Films with (111) faces compared by band gap, surface energy and mean nearest-neighbour distance

Using CP2K with PBEsol, we obtained the band gap, surface energy and mean nearest-neighbour distance of 6 films with (111) faces, listed in the table below.

```json
[
  {"crystal": "Rb2PdCl6(111)", "crystal structure": "Fm-3m", "film": "22.8 Å", "band gap (eV)": 1.13, "surface energy (J/m²)": 0.100, "mean nearest-neighbour distance (Å)": 2.58},
  {"crystal": "BaCl2(111)", "crystal structure": "fluorite", "film": "12.5 Å", "band gap (eV)": 5.25, "surface energy (J/m²)": 0.216, "mean nearest-neighbour distance (Å)": 3.16},
  {"crystal": "CaCl2(111)", "crystal structure": "fluorite", "film": "7.6 Å", "band gap (eV)": 5.09, "surface energy (J/m²)": 0.229, "mean nearest-neighbour distance (Å)": 2.88},
  {"crystal": "SrF2(111)", "crystal structure": "fluorite", "film": "13.3 Å", "band gap (eV)": 6.52, "surface energy (J/m²)": 0.409, "mean nearest-neighbour distance (Å)": 2.49},
  {"crystal": "Ca2Si(111)", "crystal structure": "antifluorite", "film": "8.3 Å", "band gap (eV)": 0.84, "surface energy (J/m²)": 0.550, "mean nearest-neighbour distance (Å)": 3.07},
  {"crystal": "Ru(111)", "crystal structure": "fcc", "film": "10.9 Å", "band gap (eV)": 0.00, "surface energy (J/m²)": 2.846, "mean nearest-neighbour distance (Å)": 2.61}
]
```

The mean nearest-neighbour distance spans from 2.49 Å for SrF2(111) to 3.16 Å for BaCl2(111). Sorting the crystals by mean nearest-neighbour distance gives no recognizable pattern in the band gap.